### Crystals of three elements compared by maximum zone-centre phonon frequency without LO shift and density

What follows is a table of 12 crystals of three elements, each given with its maximum zone-centre phonon frequency without LO shift and density. None of these figures was measured: they come from calculations with PBEsol, carried out in the unnamed code.

```
crystal	structure	max. phonon at Γ, no LO shift (cm⁻¹)	density (g/cm³)
Ga2SbP	R3m	342.3	5.0
HfTiN	Cmmm	614.9	9.8
Nb2CuIr	Pmm2	231.4	12.1
MgHg3O4	P3m1	572.6	9.1
RuWN2	P3m1	730.0	11.7
Si2GeSn	R3m	431.0	4.3
AgHgN	P-6m2	597.4	9.7
MoSi3C4	P3m1	831.2	4.3
Ta5V3N8	Amm2	724.3	12.5
AlCu2Mo3	P4/mmm	354.2	8.8
CdHg2S3	Imm2	285.3	6.7
CsTaO3	cubic perovskite	420.1	8.8
```

A mean density of 10.9 g/cm³ is found for the 4 entries that contain nitrogen, compared with 7.4 g/cm³ for the rest. Within this set, maximum zone-centre phonon frequency without LO shift and density vary without an evident link.